# Calculated ionisation energy and band gap, films with (0001) faces

This table holds ionisation energy and band gap of 10 films with (0001) faces. None of it is measured. I calculated everything with LDA in SIESTA 5.4.2.

```json
[
  {"crystal": "Na3P(0001)", "crystal structure": "P6_3/mmc", "film": "4.4 Å", "ionisation energy (eV)": 2.32, "band gap (eV)": 0.7},
  {"crystal": "Na3Bi(0001)", "crystal structure": "P6_3/mmc", "film": "4.8 Å", "ionisation energy (eV)": 2.47, "band gap (eV)": 0.3},
  {"crystal": "Rh2O3(0001)", "crystal structure": "R-3c", "film": "7.0 Å", "ionisation energy (eV)": 5.03, "band gap (eV)": 0.2},
  {"crystal": "Sb(0001)", "crystal structure": "R-3m", "film": "3.7 Å", "ionisation energy (eV)": 5.16, "band gap (eV)": 0.9},
  {"crystal": "Ge5S4O6(0001)", "crystal structure": "–", "film": "10 Å, S at the surface", "ionisation energy (eV)": 5.52, "band gap (eV)": 1.3},
  {"crystal": "MgO(0001)", "crystal structure": "–", "film": "11 Å, Mg at the surface", "ionisation energy (eV)": 5.69, "band gap (eV)": 3.4},
  {"crystal": "In2O3(0001)", "crystal structure": "R-3c", "film": "4.8 Å", "ionisation energy (eV)": 6.03, "band gap (eV)": 1.3},
  {"crystal": "Mg3Zn2O5(0001)", "crystal structure": "–", "film": "11 Å, Zn at the surface", "ionisation energy (eV)": 6.21, "band gap (eV)": 2.3},
  {"crystal": "Si3N4(0001)", "crystal structure": "P6_3/m", "film": "5.8 Å", "ionisation energy (eV)": 6.32, "band gap (eV)": 2.3},
  {"crystal": "GeO2(0001)", "crystal structure": "P3_121", "film": "11.2 Å", "ionisation energy (eV)": 8.38, "band gap (eV)": 2.8}
]
```

Crystals with a larger band gap mostly have a higher ionisation energy too. MgO(0001) and Si3N4(0001) go against this. MgO(0001) has the larger band gap (3.4 eV against 2.3 eV), yet its ionisation energy is lower: 5.69 eV against 6.32 eV. Na3P(0001) and Rh2O3(0001) break the tendency too. Na3P(0001) has the larger band gap (0.7 eV against 0.2 eV), yet its ionisation energy is lower (2.32 eV against 5.03 eV).